Calculated outward shift of the neighbours and maximum shift of a host atom of potassium vacancies

Each of the 13 potassium vacancies in the table was calculated with PBE using GPAW, and the columns give their outward shift of the neighbours and maximum shift of a host atom.

```
crystal   crystal structure                                                                            defect  mean outward shift of neighbours (Å)  max. shift of a host atom (Å)
K2NaCl3               P-3m1                                                       K vacancy, cell of 23 atoms                                 0.108                           0.11
KBiF6                  Ia-3                                                       K vacancy, cell of 31 atoms                                 0.071                           0.12
K2PtH6                Fm-3m                                                       K vacancy, cell of 35 atoms                                 0.105                           0.12
KInS2                  R-3m                                                       K vacancy, cell of 27 atoms                                 0.019                           0.12
KNaCl2                 R-3m                                                       K vacancy, cell of 27 atoms                                 0.123                           0.14
KNa2AuO2               Pnnm                                                       K vacancy, cell of 23 atoms                                 0.145                           0.16
KAgGeF6               F-43m                                                       K vacancy, cell of 35 atoms                                 0.134                           0.21
KCaCO3F               P-6m2                                                       K vacancy, cell of 27 atoms                                 0.133                           0.25
K2TiF6                P-3m1                                                       K vacancy, cell of 26 atoms                                 0.063                           0.26
K2CaC2O6               R-3m                                                       K vacancy, cell of 32 atoms                                 0.108                           0.31
K4I3Cl                Pm-3m                                K vacancy (next to 2 Cl and 4 I), cell of 31 atoms                                 0.117                           0.40
K4ZnP2                 R-3m                                        K vacancy (10-fold site), cell of 27 atoms                                −0.124                           0.40
K4Li2AsP               Amm2  K vacancy (site 2 of 2), −3% biaxial strain in the (001) plane, cell of 31 atoms                                −0.128                           0.66
```

Of the crystals listed, the K vacancy in K4Li2AsP has the largest maximum shift of a host atom, 0.66 Å, and the K vacancy in K2NaCl3 the smallest, 0.11 Å. If the crystals are sorted by outward shift of the neighbours, their maximum shift of a host atom shows no clear pattern. Averaged over the 3 crystals that contain sodium, the maximum shift of a host atom is 0.14 Å. For the remaining crystals the mean is 0.29 Å.